## Values of minimum direct gap and Debye temperature in crystals that contain lutetium

The minimum direct gap and Debye temperature in this table rest on calculations with PBE in VASP 6.6.1 and cover 11 crystals that contain lutetium. The mean atomic mass does not come from the calculations. It follows from the formula.

```
crystal    structure  minimum direct gap (eV)  mean atomic mass (u)  elastic Debye temperature (K)
LuTlTe2         R-3m                     1.52                 158.6                         161.96
LuInCu2O4      P-3m1                     0.83                  60.1                         322.76
LuYTa2O8          P2                     4.44                  62.8                         330.76
LuSbO4      P2_12_12                     1.49                  60.1                         398.53
LuHO2         Pmn2_1                     4.34                  52.0                         422.89
LuTaO4          P2_1                     3.39                  70.0                         429.96
Lu2InN3         Immm                     1.59                  84.5                         449.38
Lu2AlGaO6         R3                     4.25                  54.3                         457.19
LuSc2AlO6         R3                     4.47                  38.8                         562.22
LaLuAl2O6         R3                     5.12                  46.4                         570.08
LaLuAl2O6      I-42m                     3.91                  46.4                         603.69
```

LaLuAl2O6 (I-42m) shows the highest Debye temperature in the table, at 603.69 K, while LuTlTe2 shows the lowest Debye temperature, at 161.96 K. Crystals with a higher Debye temperature tend to have a lower mean atomic mass, though not in every case. One exception involves Lu2InN3 and LuInCu2O4. The Debye temperature of Lu2InN3 (449.38 K) exceeds that of LuInCu2O4 (322.76 K), while its mean atomic mass (84.5 u) is higher than that of LuInCu2O4 (60.1 u). Averaged over the 4 crystals that contain aluminium, the Debye temperature is 548.30 K. The remaining crystals average 359.46 K.